Calculated lattice parameter a, elastic constant C12 and longitudinal speed of sound for crystals with the Heusler structure

The table below lists the lattice parameter a, elastic constant C12 and longitudinal speed of sound of 9 crystals with the Heusler structure, all calculated with PBE in CP2K 2026.2.

| crystal | a (Å) | C12 (GPa) | longitudinal speed of sound (km/s) |
|---|---|---|---|
| FeCo2Si | 5.633 | 162 | 6.6 |
| Al2CoRu | 5.875 | 125 | 7.0 |
| NbAlFe2 | 5.923 | 125 | 7.2 |
| Al2RhRu | 6.004 | 119 | 6.7 |
| NbAlRu2 | 6.183 | 146 | 6.6 |
| FeRu2Sn | 6.268 | 151 | 5.5 |
| Ti2PtMo | 6.288 | 120 | 5.6 |
| Ti2NbPt | 6.368 | 116 | 5.2 |
| YInCu2 | 6.671 | 66 | 4.2 |

The lattice parameter a and the longitudinal speed of sound mostly move in opposite directions here, with a larger lattice parameter a usually meaning a lower longitudinal speed of sound. Compare NbAlFe2 with FeCo2Si: the lattice parameter a is 5.923 Å for NbAlFe2 and 5.633 Å for FeCo2Si, so NbAlFe2 has the larger lattice parameter a. Even so, its longitudinal speed of sound of 7.2 km/s is higher than the 6.6 km/s of FeCo2Si.